**Table of distance to the site's neighbours and change in volume per atom for point defects in crystals that contain lithium**

For 7 point defects in crystals that contain lithium, the table gives the distance to the site's neighbours and change in volume per atom as calculated in UPET 0.3.1 at the PET-OMAD-S level.

| crystal | crystal structure | defect | mean distance to neighbours (Å) | change in volume (%) |
|---|---|---|---|---|
| LiBC | P6_3/mmc | Cd-doped, cell of 54 atoms | 2.082 | 4.0 |
| Li2ZnCdP2 | R3m | Al-doped, +2% biaxial strain in the (0001) plane, cell of 24 atoms | 2.468 | 0.1 |
| BaLiAgGeSe4 | I-4 | In-doped, cell of 32 atoms | 2.561 | 1.1 |
| Li6AlCu | P-6m2 | 8.33% Ag | 2.793 | −2.8 |
| LiMg2Pt | R-3m | 25% Pd, +2% biaxial strain in the (111) plane | 2.821 | 0.3 |
| Li3Pb | Fm-3m | Ag-doped, cell of 32 atoms | 2.833 | −1.4 |
| LiAuSn | P6_3/mmc | 25% Cd | 3.076 | 3.8 |

Of all entries, LiAuSn with 25% Cd has the largest distance to the site's neighbours (3.076 Å) and Cd-doped LiBC the smallest distance to the site's neighbours (2.082 Å). In this table the distance to the site's neighbours and the change in volume per atom show no clear relation. The distance to the site's neighbours hardly separates Li6AlCu with 8.33% Ag (2.793 Å) from LiMg2Pt with 25% Pd (2.821 Å). Their changes in volume per atom, −2.8 % and 0.3 %, are clearly apart.